# Computed values for crystals that contain calcium: formation energy, mean nearest-neighbour distance and density

Calculations with SevenNet-l3i5 in SevenNet give the formation energy, mean nearest-neighbour distance and density for each of the 12 crystals that contain calcium in the table.

| crystal | structure | formation energy (eV/atom) | mean nearest-neighbour distance (Å) | density (g/cm³) |
|---|---|---|---|---|
| CaSeO4 | I4_1/a | −1.6263 | 1.8101 | 3.89 |
| CaTi2PbSeO5 | Amm2 | −2.4138 | 2.0488 | 5.19 |
| CaZnO2 | R3m | −2.0339 | 2.0581 | 3.77 |
| Ca3LiRuO6 | R-3c | −2.2529 | 2.0998 | 3.97 |
| Ca2TiSnO6 | P4/mmm | −2.5683 | 2.1162 | 4.52 |
| Ba2CaZrHf2O9 | Amm2 | −3.2863 | 2.2060 | 6.81 |
| Ca2AgO3 | C2/m | −1.9843 | 2.2497 | 4.65 |
| CaHfSO2 | P4/mmm | −2.6627 | 2.3179 | 5.45 |
| CaCd2P2 | P-3m1 | −0.5817 | 2.7159 | 4.74 |
| Na4CaTe2Cl2 | I4/mmm | −1.3902 | 2.8401 | 2.97 |
| SrCa2As2 | P-3m1 | −1.1694 | 3.0098 | 3.38 |
| Ca3Ga | Fm-3m | −0.1468 | 3.3908 | 2.63 |

- The density ranges from 2.63 g/cm³ for Ca3Ga to 6.81 g/cm³ for Ba2CaZrHf2O9.
- As a tendency, a higher density goes with a lower formation energy. A few crystals may depart from it.
- An exception can be seen in CaCd2P2 and CaZnO2. With a density of 4.74 g/cm³ against 3.77 g/cm³, CaCd2P2 has the higher density, and still its formation energy is higher: −0.5817 eV/atom against −2.0339 eV/atom for CaZnO2.
- Although Ca2AgO3 and CaCd2P2 are nearly equal in density, 4.65 g/cm³ against 4.74 g/cm³, they differ clearly in formation energy, −1.9843 eV/atom against −0.5817 eV/atom.
- Among the crystals, 8 contain oxygen. Their mean density is 4.78 g/cm³, while the other crystals have a mean of 3.43 g/cm³.